Values of lattice parameter a and density for crystals of space group P6_3/mmc that contain carbon

The following table covers 12 crystals of space group P6_3/mmc that contain carbon. It shows their calculated lattice parameter a and density, obtained with CHGNet 0.3.0 in the chgnet package. Keep in mind that the mean atomic mass is fixed by the formula. It is not an outcome of the calculations.

| crystal | a (Å) | density (g/cm³) | mean atomic mass (u) |
|---|---|---|---|
| C | 2.519 | 3.49 | 12 |
| LiBC | 2.749 | 2.13 | 10 |
| V4AlC3 | 2.946 | 5.22 | 33 |
| V2GaC | 2.949 | 6.30 | 46 |
| Ti3SiC2 | 3.084 | 4.50 | 33 |
| Ti2InC | 3.147 | 6.02 | 56 |
| Ti2SnC | 3.178 | 6.17 | 57 |
| Nb2InC | 3.209 | 8.00 | 78 |
| ScAl3C3 | 3.361 | 3.28 | 23 |
| TaC | 3.720 | 12.09 | 96 |
| NbC | 3.740 | 6.46 | 52 |
| InC | 3.933 | 6.43 | 63 |

The lattice parameter a is largest for InC (3.933 Å) and smallest for C (2.519 Å). Sorting the rows by lattice parameter a reveals a pattern. Crystals whose lattice parameter a is larger tend to have a mean atomic mass that is higher, though not in every case. Not every pair fits. Compare ScAl3C3 (lattice parameter a 3.361 Å, mean atomic mass 23 u) with V2GaC (lattice parameter a 2.949 Å, mean atomic mass 46 u). The lattice parameter a is larger for ScAl3C3, and yet the mean atomic mass is lower. A further exception comes from NbC and Nb2InC. Here NbC has a larger lattice parameter a of 3.740 Å, while Nb2InC has 3.209 Å. Even so, the mean atomic mass of NbC is lower: 52 u against 78 u. Compare TaC with NbC. With a lattice parameter a of 3.720 Å and 3.740 Å, the two are close. With a mean atomic mass of 96 u and 52 u, they are not.